Below you'll find maximum zone-centre phonon frequency without LO shift and formation energy for 9 crystals of space group R3m. These are calculated values (r2SCAN, run in GPAW).

| crystal | max. phonon at Γ, no LO shift (cm⁻¹) | formation energy (eV/atom) |
|---|---|---|
| MgHgS2 | 331.7 | -0.9543 |
| CrCuS2 | 405.9 | -0.7892 |
| ZnCdTeSe | 204.5 | -0.6755 |
| ZnInAsSe | 235.0 | -0.5778 |
| SnPbSeS | 189.8 | -0.5345 |
| GaInAs2 | 253.0 | -0.3972 |
| NbAg3Te3Se | 278.8 | -0.3663 |
| AlInSbP | 414.3 | -0.3617 |
| GeSnSeS | 233.7 | -0.2882 |

The formation energy and the maximum zone-centre phonon frequency without LO shift don't appear to be related in any obvious way here. With -0.3663 eV/atom and -0.3617 eV/atom, NbAg3Te3Se and AlInSbP are almost level in formation energy. Their maximum zone-centre phonon frequency without LO shift is another matter: 278.8 cm⁻¹ against 414.3 cm⁻¹. The highest formation energy here belongs to GeSnSeS, at -0.2882 eV/atom. The lowest formation energy belongs to MgHgS2, at -0.9543 eV/atom.